**Crystals that contain palladium compared by volume per atom and Young's modulus**

Below are 9 crystals that contain palladium with their volume per atom and Young's modulus, as calculated using UPET 0.3.1 with PET-OMat-S.

| crystal | volume per atom (Å³) | Young's modulus (GPa) |
|---|---|---|
| DyFePd4 (P-6m2) | 17.70 | 113.3 |
| CoPd3B4 (Pm) | 9.99 | 155.4 |
| NiPdTe2Se2 (P2/m) | 22.09 | 60.3 |
| NiPd2Pt2 (Cm) | 14.60 | 152.8 |
| Na4PdPt (R-3m) | 27.02 | 20.1 |
| ZrTiPdSi3 (Amm2) | 16.04 | 142.1 |
| Li3PdPt6 (Pm) | 14.63 | 168.5 |
| Pd3Ir2 (Immm) | 14.88 | 232.6 |
| LiPdPt3 (P2_1/m) | 14.88 | 177.8 |

At the top of the Young's modulus range sits Pd3Ir2 with 232.6 GPa. At the bottom is Na4PdPt with 20.1 GPa. By and large, volume per atom decreases as Young's modulus increases across these crystals. One exception: Pd3Ir2 has the higher Young's modulus (232.6 GPa against 155.4 GPa for CoPd3B4), yet its volume per atom (14.88 Å³) is larger than that of CoPd3B4 (9.99 Å³). Likewise, LiPdPt3 shows a higher Young's modulus than NiPd2Pt2 (177.8 GPa vs. 152.8 GPa), while its volume per atom is larger (14.88 Å³ vs. 14.60 Å³).